### Crystals of space group R32: lattice parameter a, Debye temperature and Grüneisen parameter

VASP 6.6.1 calculations with PBEsol gave the lattice parameter a, Debye temperature and Grüneisen parameter of the 6 crystals of space group R32 set out in the table.

\begin{tabular}{lrrr}
\hline
crystal & a (Å) & elastic Debye temperature (K) & Grüneisen parameter at 300 K \\
\hline
Mo3PC2 & 5.233 & 696 & 1.526 \\
Mo3P2C & 5.405 & 607 & 1.561 \\
Ni3S2 & 5.638 & 450 & 1.560 \\
TaV2N3 & 4.849 & 799 & 1.528 \\
TaW2N3 & 4.982 & 552 & 2.213 \\
Ni3Se2 & 5.944 & 361 & 1.489 \\
\hline
\end{tabular}

- The Debye temperature is highest for TaV2N3 (799 K) and lowest for Ni3Se2 (361 K).
- By and large, the Debye temperature falls as the lattice parameter a rises. Crystals whose lattice parameter a is larger tend to have a Debye temperature that is lower.
- Mo3PC2 goes against this: its lattice parameter a is larger than that of TaW2N3 (5.233 Å against 4.982 Å), yet its Debye temperature is higher (696 K against 552 K).